What follows is a table of density, shear modulus and Debye temperature for 7 crystals that contain chromium, computed with PBE in CP2K. Mean atomic masses are taken from the formulas rather than calculated. Measured volumes are usually a little smaller than those from PBE, so the calculated densities are slightly low.

```
crystal	structure	mean atomic mass (u)	density (g/cm³)	shear modulus (GPa)	elastic Debye temperature (K)
NbCrCN	P3m1	42.7	7.274	202.9	815.6
CrN	I4/mmm	33.0	6.107	160.0	812.5
CrSi2	P6_222	36.1	5.053	157.2	802.6
Nb2CrSi6	C222	45.1	5.391	138.1	691.5
CrReW2O12	I4/mmm	49.9	6.250	122.2	618.5
CrAgS2	R3m	56.0	5.024	28.4	300.2
CrTe	rock salt	89.8	6.370	34.1	268.6
```

In general, a higher Debye temperature comes with a higher shear modulus in this table. CrAgS2 goes against this: its Debye temperature is higher than that of CrTe (300.2 K against 268.6 K), yet its shear modulus is lower, 28.4 GPa against 34.1 GPa. For CrAgS2 the shear modulus is 28.4 GPa, the lowest in the set, whereas NbCrCN reaches 202.9 GPa, the highest.